## Density, net spin moment per atom and formation energy for a set of crystals of space group P-4m2

This table summarises the density, net spin moment per atom and formation energy of 14 crystals of space group P-4m2. The values are not measured but were calculated with PBEsol in Quantum ESPRESSO. Of the quantities listed, only the mean atomic mass is independent of the calculations, since it is fixed by the formula.

```
crystal      density (g/cm³)  mean atomic mass (u)  net moment per atom (μB)  formation energy (eV/atom)
MgMn3Se4               4.391                  63.1                       0.0                      −0.546
Mn2SeO                 5.417                  51.2                       0.0                      −0.898
CsVCuN2                5.528                  55.1                       0.1                      −0.335
HfVS4                  5.521                  59.6                       0.2                      −0.920
RbVCuN2                4.822                  45.6                       0.2                      −0.337
Y2V2S3O3               4.385                  42.4                       0.4                      −1.975
MnAl2ReSn2             8.251                  88.8                       0.4                      −0.025
CrAl2FeGe2             5.861                  51.2                       0.5                      −0.184
MnCoCu3Pd3            10.092                  78.0                       0.8                       0.002
Mn3Co3Ni2N2            8.051                  48.7                       1.0                      −0.136
Co4Ni3Cu               9.401                  59.4                       1.0                       0.038
MnHgTe2                6.567                 127.7                       1.2                      −0.012
MnFeCo3Ni3             9.044                  58.0                       1.4                      −0.012
Mn2Co3Au3             13.455                 109.7                       1.5                       0.106
```

The mean net spin moment per atom is 1.1 μB among the 5 crystals that contain cobalt and 0.3 μB among those that do not. As a rule, though with some exceptions, the crystals with a larger net spin moment per atom are also those with a higher formation energy. Y2V2S3O3 departs from this tendency. Its net spin moment per atom is larger than that of CsVCuN2 (0.4 μB against 0.1 μB), yet its formation energy is lower (−1.975 eV/atom against −0.335 eV/atom).